Crystals of four elements: volumes per atom

Calculated values (r2SCAN, VASP 6.6.1) of the volumes per atom for 12 crystals of four elements follow. Mean atomic mass comes from the formula alone, not from the calculations.

| crystal | structure | mean atomic mass (u) | volume per atom (Å³) |
|---|---|---|---|
| Ag3Bi2SbSe6 | P-3m1 | 111.43 | 24.449 |
| SrTiGa2Pt2 | Imm2 | 110.85 | 19.587 |
| Pd2Pt6Si7Ge | Pm | 103.28 | 15.195 |
| Si2GeSnO8 | Pmmm | 31.29 | 9.350 |
| Al3Ga2As4P | Imm2 | 55.11 | 22.313 |
| La2SnS2N2 | P-6m2 | 69.81 | 20.529 |
| ScGe3H3S6 | R3m | 35.25 | 25.038 |
| NaSr2SiBr | P4mm | 61.24 | 43.541 |
| InAgAuPd | F-43m | 131.52 | 17.495 |
| TaAl2BiO8 | P2 | 47.66 | 10.434 |
| MgHgGe2As4 | I-4 | 83.73 | 24.977 |
| Mg4PbAs2P2 | P4/mmm | 57.36 | 24.538 |

Volume per atom does not follow mean atomic mass in any clear way across these crystals. The largest volume per atom in the table belongs to NaSr2SiBr (43.541 Å³), the smallest to Si2GeSnO8 (9.350 Å³).